Calculations were carried out with the unnamed code at the PBE level for 11 crystals that contain antimony. The mean nearest-neighbour distance and maximum atomic spin moment obtained are listed below.

| crystal | structure | mean nearest-neighbour distance (Å) | max. spin moment of an atom (μB) |
|---|---|---|---|
| EuOs4Sb12 | Im-3 | 2.707 | 6.81 |
| PrNi2Sb2 | I4/mmm | 2.691 | 2.23 |
| CoAgSnSb | Pmn2_1 | 2.654 | 0.75 |
| MnCuSb | I-4m2 | 2.637 | 3.91 |
| MnCo2Sb | Heusler | 2.606 | 3.43 |
| InCo2Sb | P2_1 | 2.482 | 0.82 |
| Mn3Co3Sb2As | P-62m | 2.455 | 3.03 |
| Mn3Zn2Co6Sb | P-3m1 | 2.455 | 2.74 |
| Mn3Ni3SbP2 | P-6 | 2.352 | 2.45 |
| FeSb2O4 | P4_2/mbc | 2.011 | 3.40 |
| CoSb2O4 | P4_2/mbc | 2.002 | 2.48 |

Of all entries, EuOs4Sb12 has the largest maximum atomic spin moment and CoAgSnSb the smallest, with 6.81 μB and 0.75 μB respectively. No clear relation between the maximum atomic spin moment and the mean nearest-neighbour distance is apparent in this table. A pair with closely matching maximum atomic spin moments is formed by MnCo2Sb (3.43 μB) and FeSb2O4 (3.40 μB). Their mean nearest-neighbour distances are nevertheless clearly apart, at 2.606 Å and 2.011 Å. The 6 crystals that contain cobalt have a mean maximum atomic spin moment of 2.21 μB, while the mean for the others is 3.76 μB.